The following entries cover 10 films that contain nitrogen. Their electron affinity and ionisation energy are calculated values, obtained with PBE in VASP 6.6.1.

```
crystal            crystal structure                    film  electron affinity (eV)  ionisation energy (eV)
Ge2N2O(110)                     Imm2                   8.8 Å                     5.1                   6.817
ZnSiN2(11-20)                    R3m                   7.6 Å                     4.3                   5.519
Al5B5As2N8(11-20)                  –  7 Å, As at the surface                     3.8                   5.218
Al3AsN2(100)                    Imm2                   9.9 Å                     3.8                   5.156
In4As2PN(010)                     Cm                  10.3 Å                     4.5                   4.998
ScAl2N3(0001)                  P-3m1                  12.7 Å                     1.4                   4.064
Sc3AlIn2N6(100)                 C2/m                  13.5 Å                     2.4                   3.848
Sc3InN4(010)                    C2/m                   8.1 Å                     3.4                   3.784
LiYNCl(11-20)                    R3m                   7.0 Å                     1.8                   3.648
Y2Sc3N5(010)                    Immm                   7.0 Å                     3.1                   3.329
```

No crystal in the table exceeds the ionisation energy of Ge2N2O(110), which is 6.817 eV, and none falls below that of Y2Sc3N5(010), which is 3.329 eV. As a rule, though not without exceptions, the crystals whose ionisation energy is higher also have the larger electron affinity.

The tendency does not hold for ScAl2N3(0001) and Y2Sc3N5(010). With an ionisation energy of 4.064 eV, ScAl2N3(0001) exceeds Y2Sc3N5(010) (3.329 eV), while its electron affinity of 1.4 eV is smaller than the 3.1 eV of Y2Sc3N5(010). Averaged over the 4 crystals that contain scandium, the ionisation energy is 3.756 eV. The remaining crystals average 5.226 eV.